I ran MACE-MPA-0 calculations in MACE for 17 crystals that contain arsenic. The table gives the resulting longitudinal speed of sound and shear modulus for each of them.

```
crystal,structure,longitudinal speed of sound (km/s),shear modulus (GPa)
Sn2As2O7,P2_1/c,3.1,16.7
AlIn5SbAs5,Pm,3.9,20.9
Al2GaIn3Sb3As3,Pm,4.0,22.2
GaInAs2,P4/mmm,4.1,29.8
AlGa2Sb2As,P3m1,4.3,26.6
Ga4Sb2AsP,Pm,4.3,29.6
CaHfAs2,R-3m,4.6,49.6
In5AsP4,I-4m2,4.6,26.9
Cu2SiGeAs2S2,R3m,4.7,27.3
AlGa4As5,Imm2,4.9,33.7
Ga2AsP,R-3m,4.9,41.2
Ga4B2SbAsP4,C222,4.9,30.3
Ga2In2AsP3,Cmm2,5.0,32.6
AlIn4AsP4,Imm2,5.0,29.9
Al3Ga4As6P,I-4m2,5.3,35.8
Al3B2As3P2,R3m,6.1,36.5
MgAs2O6,P-42_1m,7.2,81.7
```

Of all entries, MgAs2O6 has the highest longitudinal speed of sound, at 7.2 km/s, and Sn2As2O7 the lowest, at 3.1 km/s. As a rule, where the longitudinal speed of sound is higher, the shear modulus is higher too. There are exceptions, such as AlIn4AsP4 and CaHfAs2: AlIn4AsP4 has the higher longitudinal speed of sound (5.0 km/s against 4.6 km/s), yet its shear modulus is lower (29.9 GPa against 49.6 GPa).